For 10 point defects in crystals that contain bismuth, the table gives the maximum gap near the Fermi level and substitution energy as calculated with rev-vdW-DF2. The calculations were run in VASP.

| crystal | crystal structure | defect | max. gap near the Fermi level (eV) | substitution energy (eV) |
|---|---|---|---|---|
| Bi2BrClO2 | P4mm | Hf-doped, cell of 24 atoms | 2.512 | -3.29 |
| BiSb3Se6 | R3m | Mg-doped, cell of 30 atoms | 0.237 | -1.59 |
| BiSbTeSe2 | Cm | Cl-doped, cell of 30 atoms | 0.348 | -0.30 |
| BiSeI | Pnma | Te-doped, cell of 24 atoms | 0.863 | 1.83 |
| SnBiSbTe4 | R3m | Zr-doped, cell of 28 atoms | 0.557 | -1.04 |
| GeBiSbTe4 | R3m | Se-doped, cell of 28 atoms | 0.366 | -0.21 |
| Bi2Te3 | R-3m | Sb-doped, cell of 35 atoms | 0.215 | 0.86 |
| BiSI | Pnma | Pb-doped, cell of 24 atoms | 1.590 | 0.67 |
| GeBi2Se4 | R3m | Sb-doped, cell of 28 atoms | 0.288 | 0.15 |
| GeBi4Se7 | P-3m1 | Zn-doped, cell of 36 atoms | 0.384 | 0.58 |

There is no clear connection here between the substitution energy and the maximum gap near the Fermi level. Of the crystals in the table, Te-doped BiSeI has the highest substitution energy, at 1.83 eV, and Hf-doped Bi2BrClO2 has the lowest, at -3.29 eV.

The defects are neutral, and their energies are for atoms exchanged with the pure elements.